The values in the table below are the distance to the site's neighbours and change in volume per atom of 11 point defects in crystals that contain antimony, calculated with PET-MAD-S 1.6 using UPET 0.3.1.

```
crystal,crystal structure,defect,mean distance to neighbours (Å),change in volume (%)
LaPd2Sb2,P4/nmm,"Hf-doped, cell of 30 atoms",3.629,-0.1
CaHgGeSb2,P-6m2,"Na-doped, cell of 30 atoms",3.613,0.0
Mg3BiSb,P3m1,"In-doped, −0.8% biaxial strain in the (0001) plane, cell of 30 atoms",3.208,0.9
AlGaInSb3,P3m1,"Pb-doped, +1% biaxial strain in the (0001) plane, cell of 24 atoms",2.926,0.8
AlGaIn4Sb6,Pm,"Cd-doped, cell of 24 atoms",2.785,-0.4
CdAgSb,half-Heusler,"Si-doped, cell of 24 atoms",2.678,-2.0
AlGa3Sb2As2,P3m1,"Se-doped, cell of 32 atoms",2.612,-0.7
Al3Ga3Sb2P4,Pmm2,16.7% Ge,2.506,0.0
Ga3In3SbAs5,Pm,"Zn-doped, cell of 24 atoms",2.470,-0.6
Ga2SbAs,Pmm2,"12.5% Ge, −0.8% biaxial strain in the (100) plane",2.412,-0.8
Al2SbAs,R3m,"Be-doped, cell of 28 atoms",2.388,-2.1
```

Of all the crystals in the table, In-doped Mg3BiSb has the largest change in volume per atom, at 0.9 %, while Be-doped Al2SbAs has the smallest, at -2.1 %. The change in volume per atom and the distance to the site's neighbours broadly go together here, so that a larger change in volume per atom usually comes with a larger distance to the site's neighbours. An example that does not follow the pattern is Pb-doped AlGaInSb3, whose change in volume per atom of 0.8 % exceeds the -0.1 % of Hf-doped LaPd2Sb2, while the distance to the site's neighbours of Pb-doped AlGaInSb3 (2.926 Å) is smaller than that of Hf-doped LaPd2Sb2 (3.629 Å). A further case is Zn-doped Ga3In3SbAs5 set against Si-doped CdAgSb. Even though the change in volume per atom of Zn-doped Ga3In3SbAs5 (-0.6 %) is larger than that of Si-doped CdAgSb (-2.0 %), its distance to the site's neighbours is smaller, at 2.470 Å compared with 2.678 Å for Si-doped CdAgSb. Averaged over the 4 crystals that contain arsenic, the change in volume per atom is -1.1 %, compared with -0.1 % for the rest.